Listed here are 16 crystals of two elements with their band gap and bulk modulus. The values come from calculations with r2SCAN+rVV10, run in the unnamed plane-wave code. The mean atomic mass is not a calculated result. It follows from the chemical formula.

| crystal | mean atomic mass (u) | band gap (eV) | bulk modulus (GPa) |
|---|---|---|---|
| Li2O (antifluorite) | 9.96 | 5.7 | 89 |
| Na2O (antifluorite) | 20.66 | 2.6 | 54 |
| K2O (antifluorite) | 31.40 | 2.2 | 34 |
| TiAl3 (I4/mmm) | 32.20 | 0.0 | 117 |
| NiSi2 (fluorite) | 38.29 | 0.0 | 165 |
| NaBr (rock salt) | 51.45 | 5.0 | 24 |
| ZrN (rock salt) | 52.62 | 0.0 | 267 |
| Na2Te (antifluorite) | 57.86 | 2.6 | 22 |
| BaS3 (P-42_1m) | 58.38 | 1.8 | 42 |
| LiI (rock salt) | 66.92 | 5.0 | 23 |
| CoSb (NiAs type) | 90.35 | 0.0 | 150 |
| LuN (rock salt) | 94.49 | 0.1 | 190 |
| TaC (rock salt) | 96.48 | 0.0 | 344 |
| ZnTe (zinc blende) | 96.49 | 1.8 | 52 |
| CoSb3 (skutterudite) | 106.05 | 0.5 | 96 |
| TlF (Pbcm) | 111.69 | 3.2 | 21 |

In most cases, a crystal whose band gap is larger has a lower bulk modulus. Against the trend, Li2O combines a larger band gap than Na2Te (5.7 eV versus 2.6 eV) with a higher bulk modulus (89 GPa versus 22 GPa). Replacing one element by the next in its group lowers the bulk modulus at each step: Li2O 89 GPa, Na2O 54 GPa, K2O 34 GPa.